The table gives elastic constant C44, elastic constant C12 and mean nearest-neighbour distance of 7 crystals that contain silicon. These are calculated values, obtained with PET-OMat-S in UPET.

| crystal | C44 (GPa) | C12 (GPa) | mean nearest-neighbour distance (Å) |
|---|---|---|---|
| Si6SnPb (R3m) | 32.4 | 41 | 2.4636 |
| Si2GeC3 (P6_3mc) | 143.3 | 98 | 1.9049 |
| HfTa2SiC2 (P3m1) | 31.0 | 126 | 2.2985 |
| PdRuSi4 (R-3m) | 20.6 | 136 | 2.4504 |
| PdSi (CsCl type) | 18.3 | 156 | 2.6459 |
| ZrTaSi2 (P4/mmm) | 25.4 | 159 | 2.6251 |
| Ti2VSi5Ge (I4mm) | 143.4 | 166 | 2.6280 |

PdSi has the largest mean nearest-neighbour distance in the table, at 2.6459 Å. Si2GeC3 has the smallest, at 1.9049 Å. Sorting by elastic constant C12 roughly sorts by mean nearest-neighbour distance too. A higher elastic constant C12 mostly means a larger mean nearest-neighbour distance. Compare HfTa2SiC2 and Si6SnPb. Elastic constant C12: 126 GPa and 41 GPa. Mean nearest-neighbour distance: 2.2985 Å and 2.4636 Å. So HfTa2SiC2 has the higher elastic constant C12 but the smaller mean nearest-neighbour distance.